The table lists mean nearest-neighbour distance and surface energy for 14 films with (110) faces that contain molybdenum, calculated with MACE-MPA-0 in MACE.

| crystal | crystal structure | film | mean nearest-neighbour distance (Å) | surface energy (J/m²) |
|---|---|---|---|---|
| W4Mo(110) | C2/m | 12.7 Å | 2.69 | 3.597 |
| W3Mo4(110) | C2/m | 4.3 Å | 2.58 | 2.989 |
| HfTa2Mo2C5(110) | C2/m | 11.9 Å | 2.12 | 2.676 |
| Ta4WMo5(110) | P4/mmm | 4.5 Å | 2.65 | 2.612 |
| TiMoN(110) | I4_1md | 7.4 Å | 2.01 | 2.409 |
| TiMoSi4(110) | F222 | 8.0 Å | 2.49 | 2.379 |
| WMoN(110) | I4_1md | 6.0 Å | 2.03 | 2.324 |
| Ni2Mo(110) | Immm | 8.4 Å | 2.56 | 2.313 |
| Ta2CoMo(110) | Heusler | 4.5 Å | 2.56 | 2.290 |
| FePt2Mo(110) | P4/mmm | 7.7 Å | 2.65 | 2.214 |
| MnAl2Mo3(110) | P4mm | 8.7 Å | 2.56 | 2.135 |
| CrAlMo(110) | I4mm | 6.5 Å | 2.55 | 2.067 |
| WMoSi3Ge(110) | P4mm | 9.2 Å | 2.56 | 1.789 |
| MoSiGe(110) | I4mm | 6.8 Å | 2.60 | 1.593 |

The largest mean nearest-neighbour distance in the table belongs to W4Mo(110) (2.69 Å), the smallest to TiMoN(110) (2.01 Å). In this set of crystals, mean nearest-neighbour distance shows no clear dependence on surface energy. The surface energy is almost equal for WMoN(110) (2.324 J/m²) and Ta2CoMo(110) (2.290 J/m²). The mean nearest-neighbour distance, however, differs clearly: 2.03 Å against 2.56 Å.